# Calculated work function and density of states near the Fermi level for films with (110) faces

The following work function and density of states near the Fermi level values were obtained from GPAW calculations with PBEsol. The set comprised 7 films with (110) faces. All calculations used structures previously relaxed at the PBE level.

| crystal | crystal structure | film | work function (eV) | DOS within 0.2 eV of the Fermi level (states/eV per atom) |
|---|---|---|---|---|
| Pt(110) | fcc | 9.8 Å | 5.396 | 1.9 |
| NiPt(110) | – | 12 Å, Pt at the surface | 5.387 | 1.6 |
| Al2CoRu(110) | Heusler | 8.3 Å | 4.844 | 0.9 |
| Mn2CdO3(110) | – | 9 Å, Cd at the surface | 4.480 | 0.6 |
| CuSe2(110) | Pnnm | 7.9 Å | 5.161 | 0.5 |
| Al2Pt(110) | antifluorite | 12.6 Å | 4.570 | 0.4 |
| ZrInCN(110) | – | 9 Å, In at the surface | 3.631 | 0.2 |

Crystals with a higher density of states near the Fermi level generally had a larger work function as well. The trend did not hold for Al2CoRu(110) compared with CuSe2(110). Although Al2CoRu(110) had the higher density of states near the Fermi level (0.9 states/eV per atom versus 0.5 states/eV per atom), its work function (4.844 eV) was smaller than that of CuSe2(110) (5.161 eV). Pt(110) came out with the largest work function, 5.396 eV. At the other end, ZrInCN(110) gave 3.631 eV. The mean work function was 5.118 eV among the 3 crystals that contain platinum and 4.529 eV among the rest.